## Ionisation energy and electron affinity of single layers

This entry lists 8 single layers together with their ionisation energy and electron affinity, which I obtained from PBE+D2 calculations in Quantum ESPRESSO. The geometries come from an earlier relaxation with rev-vdW-DF2.

| crystal | ionisation energy (eV) | electron affinity (eV) |
|---|---|---|
| MoSe2 | 5.295 | 3.783 |
| CrCl3 | 6.615 | 4.822 |
| MoTe2 | 4.863 | 3.731 |
| NiCl2 | 6.472 | 5.407 |
| GeSnPCl | 5.568 | 4.461 |
| InB2N3 | 5.217 | 2.001 |
| GeSb2Te4 | 4.868 | 4.088 |
| CdSnP2S6 | 5.708 | 3.795 |

Crystals with a larger electron affinity mostly have a higher ionisation energy as well, though not without exceptions. An exception I find is GeSb2Te4, whose electron affinity (4.088 eV) is larger than that of MoSe2 (3.783 eV) while its ionisation energy (4.868 eV) is lower than that of MoSe2 (5.295 eV). NiCl2 has the largest electron affinity in the table, 5.407 eV, and InB2N3 the smallest, 2.001 eV.